**Results for crystals that contain gallium: maximum zone-centre phonon frequency without LO shift, mean nearest-neighbour distance and longitudinal speed of sound**

The table below lists the maximum zone-centre phonon frequency without LO shift, mean nearest-neighbour distance and longitudinal speed of sound of 9 crystals that contain gallium. All values were calculated with PET-OMAD-S in UPET 0.3.1.

| crystal | structure | max. phonon at Γ, no LO shift (cm⁻¹) | mean nearest-neighbour distance (Å) | longitudinal speed of sound (km/s) |
|---|---|---|---|---|
| Li2GaRh | F-43m | 430.62 | 2.56 | 4.811 |
| AlGaBN3 | P3m1 | 1078.65 | 1.73 | 8.871 |
| Ga3In4As2P5 | R3m | 350.96 | 2.47 | 4.771 |
| GaIn4As3N8 | P3m1 | 616.78 | 2.05 | 5.040 |
| GaN | wurtzite | 673.64 | 1.95 | 7.223 |
| Ga2CdTe4 | I-4 | 216.28 | 2.66 | 3.024 |
| AlGaCo2 | Heusler | 335.29 | 2.45 | 6.182 |
| ZnGa2S4 | I-4 | 358.87 | 2.29 | 4.751 |
| Al4GaIn2Sb7 | Imm2 | 317.08 | 2.68 | 4.051 |

At 8.871 km/s, the longitudinal speed of sound of AlGaBN3 is the highest in the table. At the other end stands Ga2CdTe4, with 3.024 km/s. Crystals with a higher longitudinal speed of sound tend to have a smaller mean nearest-neighbour distance. One exception is Li2GaRh. Its longitudinal speed of sound of 4.811 km/s exceeds the 4.751 km/s of ZnGa2S4, but its mean nearest-neighbour distance (2.56 Å) is larger than that of ZnGa2S4 (2.29 Å). A mean longitudinal speed of sound of 7.045 km/s holds for the 3 crystals that contain nitrogen. The rest have a mean of 4.598 km/s.